Surface energy and density of states near the Fermi level of films that contain germanium

Below are 14 films that contain germanium with their surface energy and density of states near the Fermi level, all computed at the PBEsol level using VASP.

| crystal | crystal structure | film | surface energy (J/m²) | DOS within 0.2 eV of the Fermi level (states/eV per atom) |
|---|---|---|---|---|
| Hf2Ge(101) | I4/mcm | 10.2 Å | 2.20 | 0.66 |
| YCo2Ge2(100) | I4/mmm | 7.8 Å | 1.99 | 0.85 |
| TaMoSi2Ge2(100) | C2/m | 16.3 Å | 1.93 | 0.48 |
| HfTiSi2Ge2(100) | C2 | 6.5 Å | 1.80 | 0.58 |
| NiGe(110) | Pnma | 8.7 Å | 1.79 | 0.42 |
| FeGe(001) | P2_13 | 4.6 Å | 1.48 | 0.89 |
| NiPt5SiGe3(010) | Amm2 | 5.2 Å | 1.42 | 0.44 |
| YAl2Ge2(11-20) | P-3m1 | 8.5 Å | 1.11 | 0.59 |
| NiRuGe4(11-20) | R-3m | 4.1 Å | 1.09 | 0.46 |
| Si2Ge3Pb(010) | Imm2 | 18.4 Å | 1.05 | 0.17 |
| Li2AgGe(110) | Heusler | 6.6 Å | 0.80 | 0.39 |
| ZnGeAs2(11-20) | R3m | 6.0 Å | 0.63 | 0.40 |
| Si2GeC(11-20) | R3m | 8.5 Å | 0.56 | 0.20 |
| Ge3Sn4(001) | C2/m | 6.1 Å | 0.38 | 0.41 |

On the whole, entries whose surface energy is higher also show a higher density of states near the Fermi level. Compare Si2Ge3Pb(010) and Ge3Sn4(001): Si2Ge3Pb(010) has the higher surface energy, 1.05 J/m² against 0.38 J/m², yet its density of states near the Fermi level of 0.17 states/eV per atom is lower than the 0.41 states/eV per atom found for Ge3Sn4(001).